# Longitudinal speed of sound, bulk modulus, elastic constant C11 and lattice parameter a for a set of crystals of space group Pm-3m that contain oxygen

Here we consider 6 crystals of space group Pm-3m that contain oxygen and report their longitudinal speed of sound, bulk modulus, elastic constant C11 and lattice parameter a, which were calculated at the PBE level with the unnamed plane-wave code.

```
crystal	longitudinal speed of sound (km/s)	bulk modulus (GPa)	C11 (GPa)	a (Å)
Ba3SrO4	4.7	72.1	123.32	5.4923
BaEu3O4	4.5	86.2	166.95	5.2125
Eu3CdO4	4.4	95.0	169.68	5.0399
SrCd3O4	5.0	109.9	178.61	4.8799
SrEu3O4	4.8	92.4	187.36	5.0972
Eu3CoO4	4.7	107.8	209.69	4.9120
```

The highest elastic constant C11 in the table belongs to Eu3CoO4 (209.69 GPa), and the lowest to Ba3SrO4 (123.32 GPa). In most cases, a crystal with a higher bulk modulus than another also has a higher elastic constant C11. Among the departures from this tendency is Eu3CdO4. Its bulk modulus of 95.0 GPa exceeds the 92.4 GPa of SrEu3O4, whereas its elastic constant C11 (169.68 GPa) is lower than the 187.36 GPa found for SrEu3O4.